Runs with rev-vdW-DF2 in VASP 6.6.1 give the work function and mean nearest-neighbour distance of 19 sheets that contain tantalum shown below.

| crystal | form | work function (eV) | mean nearest-neighbour distance (Å) |
|---|---|---|---|
| TaMoO4 | 2 layers | 7.55 | 2.05 |
| TaMoS4 | single layer | 6.14 | 2.43 |
| TaWS4 | 2 layers | 6.08 | 2.43 |
| TaWMo2S8 | 2 layers | 5.97 | 2.41 |
| TaNbPdS6 | 2 layers | 5.78 | 2.41 |
| Ta2PdS6 | 2 layers | 5.68 | 2.41 |
| TaMoSe4 | 2 layers | 5.66 | 2.56 |
| TaMoSe2S2 | 2 layers | 5.65 | 2.47 |
| TaSnSe4 | single layer | 5.57 | 2.63 |
| Ta2PdSe6 | 2 layers | 5.29 | 2.54 |
| TaCrSe4 | single layer | 5.28 | 2.52 |
| TaS2 | turned 180°, S over Ta | 5.27 | 2.47 |
| TaMoTe4 | single layer | 5.17 | 2.75 |
| TaTe2 | single layer | 5.00 | 2.75 |
| TaPtTe5 | 2 layers | 4.91 | 2.74 |
| TaSe2 | single layer | 4.87 | 2.60 |
| TaCrTe4 | single layer | 4.84 | 2.71 |
| HfTaTe2S2 | 2 layers | 4.79 | 2.60 |
| Ta2Te | 2 layers | 3.97 | 2.88 |

The largest mean nearest-neighbour distance belongs to Ta2Te (2.88 Å), the smallest to TaMoO4 (2.05 Å). Crystals with a larger mean nearest-neighbour distance tend to have a smaller work function. Compare TaMoTe4 with HfTaTe2S2: the mean nearest-neighbour distance of TaMoTe4 is larger at 2.75 Å (against 2.60 Å), but its work function of 5.17 eV is larger than the 4.79 eV of HfTaTe2S2.